The table lists the mean nearest-neighbour distance and work function of 6 films with (101) faces, all calculated with PBEsol in VASP.

```
crystal	crystal structure	film	mean nearest-neighbour distance (Å)	work function (eV)
Hg(101)	–	12 Å, Hg at the surface	3.155	4.53
Al2Cu(101)	I4/mcm	7.5 Å	2.487	4.50
FeNi(101)	–	10 Å, Fe at the surface	2.445	5.04
Ta2Be(101)	I4/mcm	5.6 Å	2.435	4.21
CaCo2SbAs(101)	–	7 Å, Sb at the surface	2.420	4.44
SrNi2Ge2(101)	I4/mmm	7.7 Å	2.419	4.30
```

The work function ranges from 4.21 eV for Ta2Be(101) to 5.04 eV for FeNi(101). As a rule, though not without exceptions, a larger work function goes with a larger mean nearest-neighbour distance in this table.

Compare FeNi(101) with Hg(101): a larger work function for FeNi(101) (5.04 eV against 4.53 eV) comes with a smaller mean nearest-neighbour distance (2.445 Å against 3.155 Å). With almost equal work functions (4.53 eV and 4.50 eV), Hg(101) and Al2Cu(101) still differ clearly in mean nearest-neighbour distance, at 3.155 Å and 2.487 Å.